## Table of band gap and effective hole mass for crystals of four elements

We computed the band gap and effective hole mass of 8 crystals of four elements at the r2SCAN+D3(BJ) level in GPAW 26.7.0, and the table gathers the values. Structural relaxation was carried out separately, with PBE, ahead of these calculations. Unlike the calculated values, the mean atomic mass comes from the formula rather than from the calculations.

```
crystal,structure,mean atomic mass (u),band gap (eV),hole mass (mₑ)
Na6SbPS8,P-4,34.2,2.17,1.2
MgZn2CdSe4,P-42m,72.9,1.77,0.3
Zn2BeTeS2,Imm2,55.2,1.76,0.5
MgZn2TeS2,Imm2,57.8,1.56,0.6
Zn2CdHgS4,P3m1,71.5,1.10,0.4
CaZn2TeS2,Imm2,60.4,1.03,0.8
Zn2CdTeS2,Imm2,72.5,0.95,0.6
AlGaInAs3,Cm,72.7,0.73,0.2
```

Broadly, where the effective hole mass is larger, the mean atomic mass is lower. One exception is given by CaZn2TeS2 and Zn2BeTeS2: the effective hole mass is larger for CaZn2TeS2 (0.8 mₑ) than for Zn2BeTeS2 (0.5 mₑ), while the mean atomic mass is higher for CaZn2TeS2 (60.4 u) than for Zn2BeTeS2 (55.2 u). Looking at the effective hole mass, the largest value belongs to Na6SbPS8 (1.2 mₑ) and the smallest to AlGaInAs3 (0.2 mₑ).